A worked example: Debye temperature and mean nearest-neighbour distance in crystals that contain cobalt

We calculated the Debye temperature and mean nearest-neighbour distance of 10 crystals that contain cobalt with EAM, running the calculations in LAMMPS. The table gathers the results. Unlike the other values, the mean atomic mass is simply worked out from the formula of each crystal.

| crystal | structure | elastic Debye temperature (K) | mean atomic mass (u) | mean nearest-neighbour distance (Å) |
|---|---|---|---|---|
| Fe5Co2 | C2/m | 444 | 57 | 2.46 |
| FeCo2Cu | P4/mmm | 365 | 59 | 2.53 |
| CoNiCu2 | Imm2 | 394 | 61 | 2.51 |
| CoCu2 | C2/m | 372 | 62 | 2.52 |
| CoCu8 | I4/mmm | 351 | 63 | 2.54 |
| Fe3CoNiPd | Amm2 | 327 | 65 | 2.54 |
| CoNiPd2Pt2 | P2_1/m | 293 | 120 | 2.60 |
| Co2NiPt3 | C2/m | 282 | 127 | 2.60 |
| CoAgAu2 | C2/m | 223 | 140 | 2.72 |
| Ta8CoNi3 | P422 | 246 | 140 | 2.57 |

As a rough rule, crystals with a higher mean atomic mass tend to have a lower Debye temperature. CoNiCu2 and FeCo2Cu run against this tendency. CoNiCu2 has the higher mean atomic mass of the two (61 u and 59 u), while its Debye temperature is higher (394 K and 365 K).